This section reports the band gaps of 8 crystals that contain germanium. The values were calculated with the unnamed code, using PBE0. The geometries were taken from an earlier relaxation with PBEsol. The mean atomic mass listed for each crystal is fixed by its formula rather than computed.

<table>
<tr><th>crystal</th><th>structure</th><th>mean atomic mass (u)</th><th>band gap (eV)</th></tr>
<tr><td>Si2GeO6</td><td>C222</td><td>24.98</td><td>7.3</td></tr>
<tr><td>Ca2GeO4</td><td>P2_1/c</td><td>30.97</td><td>6.5</td></tr>
<tr><td>SiGeSn2O8</td><td>P1</td><td>38.84</td><td>5.0</td></tr>
<tr><td>Sr2MnGeO6</td><td>P-3m1</td><td>39.88</td><td>4.8</td></tr>
<tr><td>GeO2</td><td>rutile</td><td>34.88</td><td>4.3</td></tr>
<tr><td>GeSn3O8</td><td>I-42m</td><td>46.40</td><td>3.3</td></tr>
<tr><td>ZrGeO4</td><td>P-4m2</td><td>37.98</td><td>3.3</td></tr>
<tr><td>Ge2SnC3</td><td>Imm2</td><td>50.00</td><td>2.8</td></tr>
</table>

When the crystals are compared in pairs, the one with the higher mean atomic mass usually has the smaller band gap. Compare SiGeSn2O8 and GeO2: the mean atomic mass is higher for SiGeSn2O8 (38.84 u against 34.88 u), whereas the band gap of SiGeSn2O8 is larger (5.0 eV against 4.3 eV). This does not follow the tendency. For the subset of 3 crystals that contain tin, the average band gap amounts to 3.7 eV, whereas the other crystals average 5.2 eV.